Calculations with MACE-MPA-0, performed in MACE, yield the volume per atom, elastic constant C33 and bulk modulus of the 18 crystals of space group P4/mmm that contain oxygen listed below.

| crystal | volume per atom (Å³) | C33 (GPa) | bulk modulus (GPa) |
|---|---|---|---|
| BaPbSO2 | 20.47 | 95.10 | 48.7 |
| ZrZnSeO2 | 18.66 | 96.41 | 94.2 |
| Ba2MoPbO6 | 15.99 | 167.77 | 96.1 |
| Pt2SeO | 15.51 | 264.89 | 148.1 |
| NaLiIn2O2 | 15.39 | 280.22 | 68.9 |
| BaHf2PbO6 | 14.63 | 309.01 | 168.2 |
| BaCaMg2O4 | 14.56 | 134.17 | 87.7 |
| Ba2CaHf3O9 | 14.50 | 313.29 | 162.5 |
| Ca2ScAuO4 | 14.12 | 149.62 | 103.4 |
| Ba2ZrGeO6 | 14.08 | 282.89 | 144.4 |
| Sr3Nb2SnO9 | 13.75 | 287.51 | 145.8 |
| BaSrTa2O6 | 13.75 | 320.33 | 171.2 |
| CsLiNb2O6 | 13.58 | 329.52 | 160.2 |
| KLaRu2O6 | 12.75 | 284.73 | 172.7 |
| CaRu2PbO6 | 12.53 | 225.38 | 170.4 |
| Ca2TiSiO6 | 10.51 | 319.73 | 194.4 |
| MgZn3O4 | 10.07 | 238.44 | 173.6 |
| YTiAl2O6 | 9.94 | 367.12 | 206.5 |

The highest elastic constant C33 in the table belongs to YTiAl2O6, with 367.12 GPa, and the lowest to BaPbSO2, with 95.10 GPa. The elastic constant C33 and the bulk modulus tend to rise together across the table. The tendency does not hold for CsLiNb2O6 and MgZn3O4. With an elastic constant C33 of 329.52 GPa, CsLiNb2O6 exceeds MgZn3O4 (238.44 GPa), but the bulk modulus of CsLiNb2O6, 160.2 GPa, is lower than that of MgZn3O4, 173.6 GPa. Likewise, Sr3Nb2SnO9 has a higher elastic constant C33 than CaRu2PbO6, at 287.51 GPa compared with 225.38 GPa, but the bulk modulus of Sr3Nb2SnO9 (145.8 GPa) is lower than that of CaRu2PbO6 (170.4 GPa).